# Calculated band gap, volume per atom and lattice parameter c of crystals with the wurtzite structure

For 9 crystals with the wurtzite structure I ran r2SCAN+D3(BJ) calculations in GPAW. The table shows the resulting band gap, volume per atom and lattice parameter c.

```
crystal  band gap (eV)  volume per atom (Å³)   c (Å)
ZnTe               2.0                27.801  7.0381
ZnS                2.9                19.178  6.2043
HgTe               0.0                34.964  7.5865
ZnO                1.3                11.654  5.1907
ZnSe               2.0                22.205  6.5205
HgSe               0.0                29.302  7.1310
BAs                1.3                13.525  5.5553
MgTe               3.3                33.197  7.4120
SiC                2.7                10.300  5.0419
```

- HgTe has the largest lattice parameter c in the table at 7.5865 Å, and SiC has the smallest lattice parameter c at 5.0419 Å.
- If I sort the crystals by volume per atom, I get exactly the same order as when I sort them by lattice parameter c, with no exceptions.
- In the series ZnO 5.1907 Å, ZnS 6.2043 Å, ZnSe 6.5205 Å, ZnTe 7.0381 Å, where only one element changes down a group, the lattice parameter c increases each time.